The table lists the electron affinity and minimum direct gap of 18 films with (110) faces. All values were calculated with SCAN in VASP 6.6.1. We took the structures from earlier relaxations with PBE.

```
crystal,crystal structure,film,electron affinity (eV),minimum direct gap (eV)
PbSe(110),rock salt,11.0 Å,4.4,0.342
HgTe(110),zinc blende,9.4 Å,4.5,0.579
Sn4PbTe5(110),I4/mmm,6.4 Å,3.5,0.638
GaSb(110),–,"11 Å, Sb at the surface",4.2,0.649
Mg2Si(110),–,"11 Å, Mg at the surface",3.6,0.692
InAs(110),zinc blende,10.9 Å,4.3,0.748
YN(110),rock salt,3.5 Å,1.7,1.018
SiGe(110),zinc blende,"9.9 Å, H-capped",3.4,1.376
BP(110),zinc blende,11.3 Å,5.3,1.385
CdTe(110),zinc blende,11.7 Å,4.0,1.503
KAg3Se2(110),C2/m,12.7 Å,3.2,1.874
MgSiN2(110),I-42d,9.8 Å,2.5,3.167
AlN(110),zinc blende,10.9 Å,2.8,3.253
NaBr(110),rock salt,10.6 Å,2.0,4.294
Si2N2O(110),Cmc2_1,18.9 Å,2.8,4.359
LaOF(110),half-Heusler,10.2 Å,0.7,4.421
RbNaICl(110),P4mm,12.9 Å,1.5,4.565
CsCl(110),rock salt,22.5 Å,0.9,4.849
```

At 5.3 eV, the electron affinity of BP(110) is the largest in the set. The electron affinity of LaOF(110) is the smallest, at 0.7 eV. Where the electron affinity is larger, the minimum direct gap is usually smaller.

Compare BP(110) and Sn4PbTe5(110). The electron affinity is 5.3 eV for BP(110) and 3.5 eV for Sn4PbTe5(110). The minimum direct gap of BP(110), 1.385 eV, is nevertheless larger than that of Sn4PbTe5(110), 0.638 eV. KAg3Se2(110) and YN(110) are also an exception. KAg3Se2(110) has the larger electron affinity (3.2 eV against 1.7 eV), yet its minimum direct gap is larger (1.874 eV against 1.018 eV).